# Elastic constant C11, Poisson's ratio, bulk modulus and elastic constant C44 for a set of crystals that contain tantalum

For 7 crystals that contain tantalum, the elastic constant C11, Poisson's ratio, bulk modulus and elastic constant C44 were calculated with PET-MAD-S 1.6+D3(BJ). The calculations were run in UPET 0.3.1, and the results are collected in the table below.

| crystal | structure | C11 (GPa) | Poisson's ratio | bulk modulus (GPa) | C44 (GPa) |
|---|---|---|---|---|---|
| TaAgO3 | Fd-3m | 198.2 | 0.291 | 129 | 70.8 |
| TaAs | I4_1md | 291.9 | 0.241 | 159 | 89.0 |
| TaN | I4_1md | 647.4 | 0.161 | 281 | 232.6 |
| TaRuAs | half-Heusler | 277.1 | 0.341 | 200 | 81.6 |
| TaP | I4_1md | 315.0 | 0.259 | 181 | 102.3 |
| TaRuBi | half-Heusler | 299.2 | 0.364 | 190 | 44.1 |
| TaRuP | half-Heusler | 317.3 | 0.342 | 228 | 90.3 |

The Poisson's ratio and the elastic constant C44 tend to move in opposite directions. TaRuP and TaAgO3 run against this tendency. TaRuP has the higher Poisson's ratio (0.342 against 0.291), yet its elastic constant C44 is higher (90.3 GPa against 70.8 GPa). The Poisson's ratio ranges from 0.161 for TaN to 0.364 for TaRuBi. The 3 crystals that contain ruthenium have a mean Poisson's ratio of 0.349. For the others, the mean is 0.238. Down the group, the Poisson's ratio does not change in one direction: TaN 0.161, TaP 0.259, TaAs 0.241.